# Point defects in crystals that contain magnesium: maximum atomic spin moment and gap between filled and empty levels

The table below lists the maximum atomic spin moment and gap between filled and empty levels of 11 point defects in crystals that contain magnesium, all calculated with HSEsol in the unnamed code. The atomic positions and cell shapes were relaxed in advance, using r2SCAN.

```
crystal    crystal structure                                      defect  max. spin moment of an atom (μB)  gap between filled and empty levels (eV)
MgZn3F8                 Immm  Zn vacancy (site 1 of 2), cell of 35 atoms                             0.368                                       0.0
Mg2TiGeO6                 R3                  Ga-doped, cell of 40 atoms                             0.142                                       0.0
MgZn7O8                 Amm2  Zn vacancy (site 2 of 4), cell of 31 atoms                             0.430                                       0.2
Mg2ZnCdO4             P4/mmm                   P-doped, cell of 32 atoms                             0.241                                       0.3
Mg2HfGeO6                 R3  Mg vacancy (site 2 of 2), cell of 39 atoms                             0.415                                       0.4
MgZnO2                Pmc2_1                Mg vacancy, cell of 31 atoms                             0.494                                       0.5
MgCdSn2O6                 R3                  Bi-doped, cell of 40 atoms                             0.151                                       0.6
MgH2                  rutile                 H vacancy, cell of 47 atoms                             0.017                                       1.2
K2MgZnF6               Fm-3m                                      25% Tl                             0.216                                       1.3
NaMgBO3                 C2/c                  Pb-doped, cell of 36 atoms                             0.161                                       1.4
MgNiO3                   R-3            H interstitial, cell of 41 atoms                             0.872                                       2.5
```

No crystal here goes above the maximum atomic spin moment of the H interstitial in MgNiO3, which is 0.872 μB, or below that of the H vacancy in MgH2, which is 0.017 μB. The gap between filled and empty levels does not follow the maximum atomic spin moment in any obvious way across this set of crystals.